# Computed band gap and surface energy for films that contain lanthanum

Calculated values of the band gap and surface energy are reported for 18 films that contain lanthanum. Quantum ESPRESSO was used throughout, with PBEsol as the method.

| crystal | crystal structure | film | band gap (eV) | surface energy (J/m²) |
|---|---|---|---|---|
| LaScO3(100) | Pnma | 5.8 Å | 3.4 | 1.128 |
| LaYO3(010) | C2/m | 5.7 Å | 2.4 | 1.303 |
| NaLaS2(110) | I4_1/amd | 6.1 Å | 1.9 | 0.871 |
| LaH3(110) | Fm-3m | 7.8 Å | 0.9 | 0.846 |
| La2CuAgSi2(11-20) | P-6m2 | 4.2 Å | 0.1 | 1.251 |
| LaNiBN(100) | P4/nmm | 5.6 Å | 0.0 | 1.783 |
| LaGaSb2(110) | C222_1 | 8.5 Å | 0.0 | 0.939 |
| LaMg3(110) | Fm-3m | 10.5 Å | 0.0 | 0.911 |
| LaCoO3(11-20) | R-3c | 8.1 Å | 0.0 | 1.294 |
| LaO(110) | rock salt | 7.2 Å | 0.0 | 1.478 |
| SrLa(11-20) | WC type | 15.4 Å | 0.0 | 0.580 |
| LaTl3(111) | Cu3Au type | 11.1 Å | 0.0 | 0.713 |
| La3Pb7(100) | Cmmm | 9.5 Å | 0.0 | 0.756 |
| LaC2(001) | I4/mmm | 6.5 Å | 0.0 | 0.884 |
| LaTiO3(001) | Pnma | 11.0 Å | 0.0 | 1.228 |
| LaAu(110) | CsCl type | 5.3 Å | 0.0 | 0.822 |
| LaB6(111) | Pm-3m | 9.5 Å | 0.0 | 1.774 |
| LaNi2B2C(100) | I4/mmm | 3.8 Å | 0.0 | 1.964 |

The highest surface energy in the table is found for LaNi2B2C(100) (1.964 J/m²), and the lowest for SrLa(11-20) (0.580 J/m²). When the band gap is compared with the surface energy, no clear pattern emerges. The 3 crystals that contain boron have a mean surface energy of 1.840 J/m², compared with 1.000 J/m² for the others. The surface energy of LaYO3(010) and LaCoO3(11-20) is almost the same (1.303 J/m² and 1.294 J/m²), but their band gap differs clearly (2.4 eV and 0.0 eV).